Calculated elastic constant C33 and Poisson's ratio of crystals of three elements

The table lists the elastic constant C33 and Poisson's ratio of 9 crystals of three elements, calculated with SevenNet-l3i5 in SevenNet.

| crystal | C33 (GPa) | Poisson's ratio |
|---|---|---|
| Ta2Al3Rh (P6_3/mmc) | 277.0 | 0.34 |
| MnAlPb (P4/nmm) | 47.5 | 0.17 |
| Lu3AlO6 (R-3) | 221.1 | 0.30 |
| Ir8Si7Ge (R3) | 287.5 | 0.43 |
| CrMoC2 (R-3m) | 379.7 | 0.37 |
| Hf3Si3N8 (R3) | 363.5 | 0.31 |
| W2MoO9 (P-3m1) | 289.9 | 0.28 |
| Ta4VN5 (I4/m) | 558.7 | 0.40 |
| TaNbN2 (P4/mmm) | 541.3 | 0.45 |

- The Poisson's ratio ranges from 0.17 for MnAlPb to 0.45 for TaNbN2.
- As a rule, where the elastic constant C33 is higher, the Poisson's ratio is higher too.
- Exceptions exist. For CrMoC2, the elastic constant C33 is 379.7 GPa and the Poisson's ratio 0.37, for Ir8Si7Ge they are 287.5 GPa and 0.43, so the elastic constant C33 of CrMoC2 is higher while its Poisson's ratio is lower.
- The 3 crystals that contain aluminium have a mean Poisson's ratio of 0.27, the others one of 0.37.